Calculated quantities: longitudinal speed of sound, density and transverse speed of sound. Set: 9 crystals that contain platinum. Method: EAM. Program: LAMMPS.

```
crystal      structure  longitudinal speed of sound (km/s)  density (g/cm³)  transverse speed of sound (km/s)
Fe2CoPt           Pmm2                                 4.2            12.78                             1.814
Ag2Au2Pt          P2/c                                 3.5            16.39                             1.482
Co2Ni2Pd3Pt       Amm2                                 4.7            11.97                             2.214
FeNi2Pt           Cmmm                                 4.5            13.36                             2.065
CoCu2Pt           Pmmm                                 4.2            13.30                             1.979
ZrPt8           I4/mmm                                 3.6            19.07                             1.259
Ni2CuPt12         I4/m                                 4.3            19.76                             1.922
FeNiPt2           P3m1                                 4.1            16.22                             1.821
Fe9CoPt2          C2/m                                 5.4            11.44                             2.767
```

Crystals with a higher transverse speed of sound mostly have a higher longitudinal speed of sound as well. Compare Ag2Au2Pt (transverse speed of sound 1.482 km/s, longitudinal speed of sound 3.5 km/s) with ZrPt8 (transverse speed of sound 1.259 km/s, longitudinal speed of sound 3.6 km/s). Here the crystal with the higher transverse speed of sound has the lower longitudinal speed of sound. Longitudinal speed of sound ranges from 3.5 km/s for Ag2Au2Pt to 5.4 km/s for Fe9CoPt2. For the subset of 4 crystals that contain cobalt, the average longitudinal speed of sound is 4.6 km/s. The complementary subset averages 4.0 km/s.